For each of 12 crystals that contain indium, the workflow calculated the volume per atom, formation energy and maximum atomic spin moment with PBE+U, using VASP 6.6.1. The results are collected in the following table.

```
crystal     structure  volume per atom (Å³)  formation energy (eV/atom)  max. spin moment of an atom (μB)
Gd2In9Ni3        Cmcm                 21.21                       -0.24                              6.99
Gd12InNi6        Im-3                 25.16                       -0.30                              6.98
Li2GdIn4         Pnma                 22.65                       -0.32                              6.97
Gd2In8Ni       P4/mmm                 23.95                       -0.34                              6.94
Eu5In4Au2        Pbam                 30.03                       -0.57                              6.76
InFeCoO4         Imma                 12.13                       -1.67                              4.28
Cr2InSbO8        C2/c                 10.84                       -1.79                              2.23
SrInNiO4         Pnma                 16.37                       -1.81                              2.07
MnIn3Fe2O9       Cmcm                 12.23                       -1.90                              4.23
Cr3Ga2InO9       Cmcm                 11.25                       -2.05                              2.97
InNiCuF6       P4_2nm                 13.32                       -2.27                              1.83
Eu2GaInO5        Ima2                 15.09                       -2.59                              6.73
```

In general, a larger maximum atomic spin moment goes along with a larger volume per atom in these crystals, with some exceptions. A counterexample appears with Gd2In9Ni3 and Eu5In4Au2: with 6.99 μB against 6.76 μB, Gd2In9Ni3 has the larger maximum atomic spin moment, and still its volume per atom is smaller, at 21.21 Å³ compared with 30.03 Å³. Likewise, InFeCoO4 has a larger maximum atomic spin moment than SrInNiO4 (4.28 μB against 2.07 μB), and still the volume per atom of InFeCoO4 is smaller, with 12.13 Å³ compared with 16.37 Å³. Averaged over the 6 crystals that contain oxygen, the volume per atom is 12.98 Å³. For the rest of the table the mean is 22.72 Å³. The largest volume per atom in this set belongs to Eu5In4Au2 (30.03 Å³), and the smallest volume per atom belongs to Cr2InSbO8 (10.84 Å³). The comparison of Eu5In4Au2 with Eu2GaInO5 shows that nearly equal maximum atomic spin moment (6.76 μB against 6.73 μB) can come with a clearly different volume per atom (30.03 Å³ against 15.09 Å³). The calculations say nothing about whether each of these crystals can be made, and a number of them exist only on paper.